Calculated maximum atomic spin moment and density of states near the Fermi level, crystals that contain vanadium

Calculations with LDA in SIESTA 5.4.2 gave the maximum atomic spin moment and density of states near the Fermi level of 9 crystals that contain vanadium, which are listed in the table.

```
crystal               max. spin moment of an atom (μB)  DOS within 0.2 eV of the Fermi level (states/eV per atom)
VWO5 (Amm2)                                       0.53                                                      0.407
TiVO4 (Cmmm)                                      0.83                                                      0.467
VSnSeS3 (P3m1)                                    1.14                                                      0.469
Zr2HfVN4 (Pmm2)                                   0.04                                                      0.478
VCrS4 (P-6m2)                                     0.00                                                      0.487
Li4VO4 (I-4)                                      0.77                                                      0.516
VWSe2S2 (P3m1)                                    0.00                                                      0.541
TiVSeS3 (P3m1)                                    0.13                                                      0.636
VPtSi (half-Heusler)                              1.03                                                      0.844
```

The density of states near the Fermi level and the maximum atomic spin moment showed no clear relation in this table. The density of states near the Fermi level was about the same for VSnSeS3 (0.469 states/eV per atom) and Zr2HfVN4 (0.478 states/eV per atom), while the maximum atomic spin moment was not: 1.14 μB for VSnSeS3, 0.04 μB for Zr2HfVN4.